## Values of band gap and formation energy for crystals that contain cadmium

We calculated the band gap and formation energy of 11 crystals that contain cadmium with r2SCAN, using GPAW, and collected the results in this table. The mean atomic mass is taken from the formula rather than from the calculations.

```
crystal         structure  mean atomic mass (u)  band gap (eV)  formation energy (eV/atom)
CdSnBiSb       I2_12_12_1                 140.5          0.000                      -0.022
CdGe2Te3            P-3m1                 106.7          0.000                      -0.130
CdSnAs2              Aem2                  95.2          0.000                      -0.181
LiLaCdSbAs           Pmmm                  91.0          0.000                      -0.768
BeCdSn2As4          I-42m                  82.3          0.307                      -0.223
BeCdGe2As4            I-4                  70.8          0.633                      -0.168
Cd2Ge2AsP3             C2                  67.2          0.924                      -0.166
Li2CdSn             P-6m2                  61.2          0.000                       0.057
MnCdS2                 Cm                  57.9          1.761                      -0.959
Sr4MgCdSi4O14         P-4                  34.3          4.527                      -3.036
K3Mg2CdF9           P-3m1                  30.0          6.269                      -3.266
```

There is a general tendency here: the band gap is mostly smaller where the formation energy is higher. Cd2Ge2AsP3 doesn't follow this tendency: its formation energy is higher than that of LiLaCdSbAs (-0.166 eV/atom against -0.768 eV/atom), yet its band gap is larger (0.924 eV against 0.000 eV). For the 4 crystals that contain tin, the mean formation energy comes to -0.092 eV/atom. The remaining crystals average -1.213 eV/atom. Li2CdSn comes out on top for formation energy with 0.057 eV/atom, while K3Mg2CdF9 sits at the bottom with -3.266 eV/atom.

Whether every one of these crystals can be made is not something these calculations show. A few exist only on paper.